Listed below are 6 crystals with the cubic perovskite structure that contain oxygen with their minimum direct gap, mean nearest-neighbour distance and formation energy, calculated in GPAW 26.7.0 at the PBE level. The mean atomic mass requires no calculation. It is fixed by the formula.

```
crystal  minimum direct gap (eV)  mean nearest-neighbour distance (Å)  formation energy (eV/atom)  mean atomic mass (u)
TiSnO3                     1.150                                2.138                     -2.1615                  42.9
PbTiO3                     1.645                                2.149                     -2.2538                  60.6
PbZrO3                     2.404                                2.262                     -2.4394                  69.3
KNbO3                      2.174                                2.176                     -2.5314                  36.0
KTaO3                      2.755                                2.181                     -2.6437                  53.6
YAlO3                      3.444                                2.013                     -3.1494                  32.8
```

In most cases, a higher mean atomic mass goes with a larger mean nearest-neighbour distance. Compared with KNbO3, TiSnO3 has a higher mean atomic mass (42.9 u against 36.0 u) but a mean nearest-neighbour distance that is smaller (2.138 Å against 2.176 Å). This pair runs against the tendency. The mean nearest-neighbour distance is largest for PbZrO3, at 2.262 Å, and smallest for YAlO3, at 2.013 Å.